Below are the calculated mean nearest-neighbour distance and surface energy of 12 films that contain nitrogen. The calculations used MACE-MPA-0 as implemented in MACE.

```
crystal          crystal structure    film  mean nearest-neighbour distance (Å)  surface energy (J/m²)
AlGa5N6(10-10)                P31m   9.6 Å                               1.9005                   1.58
Ta5NbN6(10-10)               P-62m   4.5 Å                               1.9589                   2.50
Ta2VCN2(010)                  Amm2  13.6 Å                               1.9845                   2.69
TiMoN2(11-20)                P-6m2   5.2 Å                               2.0169                   1.17
GaInN2(010)                   R-3m   9.5 Å                               2.0185                   1.08
Ti3NbCN3(11-20)                R3m   7.6 Å                               2.0480                   2.47
HfTiCrN3(010)                 Imm2   8.6 Å                               2.0802                   1.19
ScAlInN3(010)                 Imm2   4.5 Å                               2.1106                   0.81
ZrHf3N4(100)                  Imm2   6.3 Å                               2.1503                   2.15
Sc2InN3(001)                  Immm   4.8 Å                               2.2582                   2.89
Hf3AlN(110)                   Cmcm   9.5 Å                               2.2973                   2.03
LuN(001)                 rock salt  14.1 Å                               2.3134                   1.13
```

No clear connection between surface energy and mean nearest-neighbour distance can be seen among these crystals. In mean nearest-neighbour distance, the table spans from AlGa5N6(10-10), at 1.9005 Å, up to LuN(001), at 2.3134 Å.